For 14 crystals of space group P-3m1, we calculated the net spin moments per atom with PBEsol, using GPAW 26.7.0. The results are collected in the table that follows. One column is different in kind: the mean atomic mass is simply worked out from the formula of each crystal.

```
crystal	net moment per atom (μB)	mean atomic mass (u)
ScMn2Sb2	0.00	80
Cr2CN	0.10	33
VCo2N3	0.14	35
Hf4NbCrN6	0.15	79
Zr4NbCrN6	0.16	49
CsVMo2O8	0.17	42
Ti4NbCrN6	0.17	35
Zr3HfCr2N6	0.39	53
MnNiP2	0.39	44
Ce2O3	0.40	66
TiCrN2	0.55	32
Cr2Co2SiGe	0.67	54
LiCrS2	0.75	31
Co2Rh	1.14	74
```

In this table, the mean atomic mass and the net spin moment per atom show no clear relation to each other. Of all the crystals in the table, Co2Rh has the largest net spin moment per atom, at 1.14 μB, and ScMn2Sb2 has the smallest, at 0.00 μB. Along Ti4NbCrN6 0.17 μB, Zr4NbCrN6 0.16 μB, Hf4NbCrN6 0.15 μB, which differ only in one element taken from successive rows of the same group, the net spin moment per atom decreases throughout.